# Crystals that contain arsenic and their band gap and mean nearest-neighbour distance

We ran r2SCAN+D3(BJ) calculations in VASP for 20 crystals that contain arsenic. The table shows the resulting band gap and mean nearest-neighbour distance.

\begin{tabular}{lrrr}
\hline
crystal & structure & band gap (eV) & mean nearest-neighbour distance (Å) \\
\hline
Bi3As5 & R3m & 0.000 & 2.6522 \\
AsP3 & R-3m & 0.000 & 2.3023 \\
Al3B3AsN5 & Cm & 0.000 & 1.6060 \\
SiGeAs2Cl2 & Pmm2 & 0.000 & 2.3345 \\
In3Sb2As & I-4m2 & 0.000 & 2.7421 \\
AlB5AsN5 & Cm & 0.000 & 1.5300 \\
CdSnAs2 & I-42d & 0.000 & 2.6201 \\
Al3B3As2N4 & P3m1 & 0.000 & 1.8419 \\
GdAs & rock salt & 0.000 & 2.9255 \\
As3P & R-3m & 0.000 & 2.3826 \\
Sc2SbAsTe2Se4 & Pm & 0.546 & 2.7232 \\
AlIn2SbAs2 & Cm & 0.562 & 2.5524 \\
AlGaInAs3 & P3m1 & 0.693 & 2.4696 \\
Sb5As3Se12 & Pm & 0.760 & 2.5514 \\
In4AsP3 & P-43m & 0.857 & 2.5601 \\
BaMg2As2 & P-3m1 & 1.422 & 2.8159 \\
Al2AsP & P-4m2 & 1.550 & 2.3895 \\
Al2GaAs3 & P3m1 & 1.678 & 2.4443 \\
CaAs2O6 & P-31m & 4.469 & 1.8931 \\
As2O3 & Fd-3m & 4.540 & 1.8052 \\
\hline
\end{tabular}

Knowing the band gap of a crystal in this table does not help you guess its mean nearest-neighbour distance. Of all crystals in the table, GdAs has the largest mean nearest-neighbour distance (2.9255 Å). AlB5AsN5 has the smallest mean nearest-neighbour distance (1.5300 Å).